Calculated minimum direct gap and ionisation energy of films that contain magnesium

Each row gives one of 6 films that contain magnesium. The columns hold the minimum direct gap and ionisation energy, as calculated with r2SCAN in the unnamed code. Before these calculations, each structure had been relaxed with PBE.

```
crystal          crystal structure    film  minimum direct gap (eV)  ionisation energy (eV)
Mg2ZnO3(001)                  Immm  13.6 Å                      2.0                     4.6
MgZn3Cd2O6(100)                 C2  10.1 Å                      1.3                     5.9
MgCd3O4(010)                    Cm   8.9 Å                      1.3                     6.0
MgGeO3(001)                   C2/m   5.7 Å                      2.3                     6.9
SrMgO2(001)                   Pnma  11.4 Å                      3.4                     5.7
MgZnCdO3(11-20)               P3m1   7.8 Å                      1.4                     6.0
```

In this set, the ionisation energy does not follow the minimum direct gap in any clear way. The 3 crystals that contain cadmium have a mean minimum direct gap of 1.3 eV. The others have a mean of 2.6 eV.